The table below lists the basal-plane Drude plasma energy, formation energy and volume per atom of 10 crystals of space group P3m1, calculated with PBEsol in VASP.

| crystal | basal-plane Drude plasma energy (eV) | formation energy (eV/atom) | volume per atom (Å³) |
|---|---|---|---|
| Ag2AuSn | 8.8 | 0.0593 | 18.804 |
| Ga2Cu3Ag | 8.4 | 0.0184 | 13.733 |
| In2Cu3Ag | 8.0 | 0.1931 | 16.195 |
| CuAuSnBi | 7.9 | -0.0625 | 21.729 |
| Al2Cu3Ag | 7.0 | -0.0356 | 13.624 |
| Al3SbN2 | 6.9 | -0.8092 | 14.840 |
| TaMoN | 6.4 | -0.5935 | 12.672 |
| CoNi2Cu | 6.1 | 0.0501 | 10.620 |
| Zr2TaC2N | 5.6 | -1.1349 | 11.875 |
| Ta2VWC2 | 4.3 | -0.4822 | 12.579 |

Basal-plane Drude plasma energy ranges from 4.3 eV for Ta2VWC2 up to 8.8 eV for Ag2AuSn. Basal-plane Drude plasma energy and volume per atom tend to rise together here, with some exceptions. Against the tendency, Ga2Cu3Ag shows a higher basal-plane Drude plasma energy than CuAuSnBi (8.4 eV vs. 7.9 eV), while its volume per atom is smaller (13.733 Å³ vs. 21.729 Å³). Comparing CoNi2Cu with Ta2VWC2 gives another exception. The basal-plane Drude plasma energy is higher for CoNi2Cu (6.1 eV, compared with 4.3 eV for Ta2VWC2), yet the volume per atom of CoNi2Cu is smaller (10.620 Å³, compared with 12.579 Å³ for Ta2VWC2). Splitting the table, the 3 crystals that contain tantalum average 5.4 eV in basal-plane Drude plasma energy, while the remaining ones average 7.6 eV. Each step in Al2Cu3Ag 7.0 eV, Ga2Cu3Ag 8.4 eV, In2Cu3Ag 8.0 eV swaps one element for a heavier member of the same group, and basal-plane Drude plasma energy follows no single direction. Similar basal-plane Drude plasma energy does not guarantee similar volume per atom: In2Cu3Ag (8.0 eV, 16.195 Å³) and CuAuSnBi (7.9 eV, 21.729 Å³) are a case in point.